For 8 films with (11-20) faces, the mean nearest-neighbour distance, maximum atomic spin moment, density of states near the Fermi level and work function were calculated with PBEsol, using VASP, and are given in the following table.

```
crystal           crystal structure                    film  mean nearest-neighbour distance (Å)  max. spin moment of an atom (μB)  DOS within 0.2 eV of the Fermi level (states/eV per atom)  work function (eV)
Cr3Mo2B10(11-20)                  –  7 Å, Mo at the surface                                 1.86                               0.4                                                      0.672               5.199
TiN(11-20)                  WC type                   5.7 Å                                 1.98                               0.4                                                      0.642               3.955
NiCu3(11-20)                   R-3m                   7.5 Å                                 2.42                               0.5                                                      0.624               4.462
NiPtRu2(11-20)                 P3m1                   4.0 Å                                 2.42                               0.5                                                      1.756               4.837
CoAg(11-20)                       –  8 Å, Ag at the surface                                 2.43                               1.8                                                      1.063               4.286
Al3Co(11-20)                   R-3m                   7.0 Å                                 2.46                               1.1                                                      0.718               4.208
CoPt(11-20)                 WC type                   9.4 Å                                 2.48                               2.0                                                      1.297               4.945
CsNdTe2(11-20)                 R-3m                   4.6 Å                                 3.20                               3.0                                                      1.810               4.387
```

The maximum atomic spin moment and the mean nearest-neighbour distance tend to rise together across the table. The tendency does not hold for CoAg(11-20) and Al3Co(11-20). With a maximum atomic spin moment of 1.8 μB, CoAg(11-20) exceeds Al3Co(11-20) (1.1 μB), but the mean nearest-neighbour distance of CoAg(11-20), 2.43 Å, is smaller than that of Al3Co(11-20), 2.46 Å.